Density of states near the Fermi level and work function calculated for films with (100) faces

We consider 14 films with (100) faces. Their density of states near the Fermi level and work function were calculated at the PBE level with SIESTA 5.4.2 and are listed in the table. All structures used here were relaxed beforehand with PBEsol.

```
crystal        crystal structure    film  DOS within 0.2 eV of the Fermi level (states/eV per atom)  work function (eV)
VNi2(100)                   Immm   5.0 Å                                                        1.5               4.033
CsZr2As2(100)             I4/mmm   4.5 Å                                                        1.2               2.409
Ti2W3(100)                  C2/m  19.3 Å                                                        1.1               3.954
Fe5Ni2(100)                 C2/m   8.2 Å                                                        1.0               4.258
Ta2Mo2CN(100)              I-4m2   6.5 Å                                                        0.8               3.704
Ti4CN(100)                 I-4m2   6.2 Å                                                        0.7               2.983
CoRuSi2(100)                P2_1  13.7 Å                                                        0.5               4.296
HfSi2(100)                  Fddd   3.8 Å                                                        0.5               3.437
PdPtSiGe(100)             Pmn2_1   5.3 Å                                                        0.5               4.476
MoP2(100)                   C2/m   7.4 Å                                                        0.4               4.602
WMoSi4(100)                 C2/m  11.7 Å                                                        0.4               4.399
LaC2(100)                 I4/mmm   9.7 Å                                                        0.3               2.706
YCuAs2(100)               P4/nmm   7.7 Å                                                        0.3               3.872
CuAg2Sn(100)              P2_1/m   9.8 Å                                                        0.3               4.232
```

The work function does not follow the density of states near the Fermi level in any evident way here.